Work function and mean nearest-neighbour distance across sheets that contain tungsten

Here you will find 15 sheets that contain tungsten, each with its work function and mean nearest-neighbour distance as calculated in CP2K at the PBE level.

```json
[
  {"crystal": "NbWTe3Se", "work function (eV)": 4.96, "mean nearest-neighbour distance (Å)": 2.6847},
  {"crystal": "NbWSe4", "work function (eV)": 5.33, "mean nearest-neighbour distance (Å)": 2.5624},
  {"crystal": "TaW2MoSe8", "work function (eV)": 5.27, "mean nearest-neighbour distance (Å)": 2.5599},
  {"crystal": "NbW3Se8", "work function (eV)": 5.28, "mean nearest-neighbour distance (Å)": 2.5577},
  {"crystal": "TiWSe4", "work function (eV)": 5.54, "mean nearest-neighbour distance (Å)": 2.5570},
  {"crystal": "ReWSe4", "work function (eV)": 4.25, "mean nearest-neighbour distance (Å)": 2.5307},
  {"crystal": "NbWSe3S", "work function (eV)": 5.51, "mean nearest-neighbour distance (Å)": 2.5066},
  {"crystal": "TiW2SnSe4S4", "work function (eV)": 5.57, "mean nearest-neighbour distance (Å)": 2.4870},
  {"crystal": "TaWSe2S2", "work function (eV)": 5.53, "mean nearest-neighbour distance (Å)": 2.4761},
  {"crystal": "NbW3Se4S4", "work function (eV)": 5.46, "mean nearest-neighbour distance (Å)": 2.4661},
  {"crystal": "TaNbW2S8", "work function (eV)": 5.94, "mean nearest-neighbour distance (Å)": 2.4292},
  {"crystal": "NbWS4", "work function (eV)": 5.93, "mean nearest-neighbour distance (Å)": 2.4282},
  {"crystal": "NbWSO3", "work function (eV)": 6.60, "mean nearest-neighbour distance (Å)": 2.1028},
  {"crystal": "NbWO4", "work function (eV)": 7.14, "mean nearest-neighbour distance (Å)": 2.0318},
  {"crystal": "NbW3O8", "work function (eV)": 7.29, "mean nearest-neighbour distance (Å)": 2.0315}
]
```

The largest mean nearest-neighbour distance belongs to NbWTe3Se, and the smallest to NbW3O8. In general, where the work function is larger, the mean nearest-neighbour distance is smaller, with some exceptions. NbWSe4 and ReWSe4 go against this: NbWSe4 has a work function of 5.33 eV and ReWSe4 one of 4.25 eV, but the mean nearest-neighbour distance is 2.5624 Å for NbWSe4 and 2.5307 Å for ReWSe4, so that of NbWSe4 is larger.